Below are the electron mean free path at 300 K and electron–phonon coupling constant of 9 crystals of space group R-3m. All values come from calculations with r2SCAN in the unnamed code.

```
crystal	electron mean free path at 300 K (nm)	electron–phonon coupling λ
Ti3Mo2	2.01	0.815
Zr3Mo2	2.62	0.787
Pd5Pt3	5.88	0.420
Hf3N2	7.34	0.322
In2Ni3S2	8.92	0.237
Zr3C2	9.97	0.200
Ag5Pt3	22.56	0.164
Au5Pt3	23.29	0.169
Au	25.76	0.253
```

On the whole, the electron mean free path at 300 K and the electron–phonon coupling constant move in opposite directions: where the electron mean free path at 300 K is longer, the electron–phonon coupling constant is mostly smaller. The trend does not hold for Au and Zr3C2. Although Au has the longer electron mean free path at 300 K, 25.76 nm compared with 9.97 nm, its electron–phonon coupling constant of 0.253 is larger than that of Zr3C2, 0.200. No crystal in the table has an electron–phonon coupling constant above that of Ti3Mo2, which is 0.815, and none has one below that of Ag5Pt3, which is 0.164.